A look at minimum direct gap, density and mean nearest-neighbour distance in crystals of three elements

The following table brings together 15 crystals of three elements, with minimum direct gap, density and mean nearest-neighbour distance for each, as calculated with vdW-DF-cx in the program SIESTA 5.4.2.

<table>
<tr><th>crystal</th><th>structure</th><th>minimum direct gap (eV)</th><th>density (g/cm³)</th><th>mean nearest-neighbour distance (Å)</th></tr>
<tr><td>GaIn3O6</td><td>R3</td><td>1.3</td><td>6.95</td><td>2.065</td></tr>
<tr><td>ZrSnO4</td><td>P-4m2</td><td>1.6</td><td>6.54</td><td>2.072</td></tr>
<tr><td>Sb2Te2Se</td><td>R3m</td><td>0.2</td><td>6.20</td><td>2.991</td></tr>
<tr><td>ScCu3Se3</td><td>R-3</td><td>1.0</td><td>6.08</td><td>2.471</td></tr>
<tr><td>GeSnSe2</td><td>Cm</td><td>0.2</td><td>5.71</td><td>2.789</td></tr>
<tr><td>MgZnO2</td><td>R-3m</td><td>2.9</td><td>5.19</td><td>2.127</td></tr>
<tr><td>TaCu3S4</td><td>P-43m</td><td>2.4</td><td>5.07</td><td>2.336</td></tr>
<tr><td>In6AsP5</td><td>R3</td><td>0.4</td><td>4.77</td><td>2.578</td></tr>
<tr><td>Zn2SeS</td><td>R3m</td><td>1.6</td><td>4.77</td><td>2.357</td></tr>
<tr><td>Sr3SeO2</td><td>I4/mmm</td><td>2.4</td><td>4.65</td><td>2.566</td></tr>
<tr><td>ZrMo2O8</td><td>P-3m1</td><td>3.0</td><td>3.99</td><td>1.800</td></tr>
<tr><td>ZnSiO3</td><td>Amm2</td><td>3.1</td><td>3.64</td><td>1.719</td></tr>
<tr><td>K2GeF6</td><td>P-3m1</td><td>5.6</td><td>3.34</td><td>2.075</td></tr>
<tr><td>Rb2SnCl6</td><td>Fm-3m</td><td>2.0</td><td>3.23</td><td>2.726</td></tr>
<tr><td>LiAgCl2</td><td>R3m</td><td>2.5</td><td>3.23</td><td>2.441</td></tr>
</table>

As a rule, crystals with a larger minimum direct gap here have a smaller mean nearest-neighbour distance, though the pattern is not without exceptions. The comparison between LiAgCl2 and GaIn3O6 breaks the pattern. The minimum direct gap is 2.5 eV for LiAgCl2 and 1.3 eV for GaIn3O6, but the mean nearest-neighbour distance of LiAgCl2, 2.441 Å, is larger than the 2.065 Å found for GaIn3O6. Also at odds with the trend are TaCu3S4 and ZrSnO4. The minimum direct gap of TaCu3S4 is larger (2.4 eV against 1.6 eV for ZrSnO4), and yet ZrSnO4 shows a mean nearest-neighbour distance of 2.072 Å while that of TaCu3S4 is 2.336 Å, so it is TaCu3S4 whose mean nearest-neighbour distance is larger. The mean nearest-neighbour distance spans a range from 1.719 Å for ZnSiO3 up to 2.991 Å for Sb2Te2Se.